### The surface energy and mean nearest-neighbour distance of films that contain aluminium

The table covers 13 films that contain aluminium. For each one it lists the surface energy and mean nearest-neighbour distance, as calculated in UPET with PET-OMAD-S.

```
crystal           crystal structure    film  surface energy (J/m²)  mean nearest-neighbour distance (Å)
Ti5AlSb2(101)                I4/mcm   9.2 Å                  1.632                                 2.70
AlGa3Sb4(11-20)                P3m1  10.8 Å                  0.500                                 2.63
Al2Ga3Sb4As(010)                 Cm   6.4 Å                  0.568                                 2.57
Al2Cu(100)                   I4/mcm  12.1 Å                  1.471                                 2.49
Al3InAs4(010)                    Cm  10.2 Å                  0.632                                 2.46
Ga3AlAs4(11-20)                 R3m  10.0 Å                  0.679                                 2.44
Al3GaSbAs3(010)                  Cm   4.1 Å                  0.606                                 2.44
AlGaSbP(11-20)                  R3m   6.3 Å                  0.612                                 2.42
AlGa3As2P2(010)                  Cm   7.9 Å                  0.763                                 2.36
Al2AsP(11-20)                   R3m   4.0 Å                  0.750                                 2.34
Al2BP3(100)                   I-4m2   5.4 Å                  1.105                                 2.16
AlGaAsN(11-20)                 P3m1   3.6 Å                  0.196                                 1.96
Al2O3(0001)                  P3_121   8.3 Å                  1.477                                 1.71
```

Of all the crystals listed, Ti5AlSb2(101) has the largest mean nearest-neighbour distance (2.70 Å) and Al2O3(0001) the smallest (1.71 Å). The mean nearest-neighbour distance and the surface energy of these crystals do not follow each other in any clear way. Al2Cu(100) and Al3InAs4(010) have nearly the same mean nearest-neighbour distance, 2.49 Å and 2.46 Å, but clearly different surface energies: 1.471 J/m² and 0.632 J/m².